Results for crystals of space group Cmc2_1 that contain oxygen, volume per atom, band gap and density

Below are the volume per atom, band gap and density for 8 crystals of space group Cmc2_1 that contain oxygen, calculated with WC as implemented in SIESTA. Unlike the other columns, the mean atomic mass is simply worked out from the formula.

| crystal | volume per atom (Å³) | band gap (eV) | density (g/cm³) | mean atomic mass (u) |
|---|---|---|---|---|
| Zr3N2O3 | 14.28 | 2.73 | 5.1 | 44 |
| Ti3N2O3 | 11.43 | 1.74 | 4.0 | 27 |
| Hf3N2O3 | 13.86 | 3.23 | 9.2 | 76 |
| Sc2HfO5 | 13.28 | 4.61 | 5.4 | 44 |
| Na2SiO3 | 12.94 | 3.95 | 2.6 | 20 |
| LaTaO4 | 13.44 | 3.25 | 7.9 | 64 |
| Ge3N2O3 | 11.17 | 0.84 | 5.5 | 37 |
| Nb3N2O3 | 12.99 | 0.00 | 5.7 | 44 |

Zr3N2O3 has the largest volume per atom in the table at 14.28 Å³, while Ge3N2O3 has the smallest at 11.17 Å³. As a rough rule in this table, the volume per atom is larger for crystals whose mean atomic mass is higher, although not every pair follows it.

The trend breaks for LaTaO4 relative to Zr3N2O3, where a higher mean atomic mass (64 u rather than 44 u) comes with a volume per atom that is smaller, namely 13.44 Å³ rather than 14.28 Å³. Along Ti3N2O3 11.43 Å³, Zr3N2O3 14.28 Å³, Hf3N2O3 13.86 Å³, where a single element is replaced by the next one down its group, the volume per atom goes up and down.

The band gaps from WC are generally smaller than what is measured.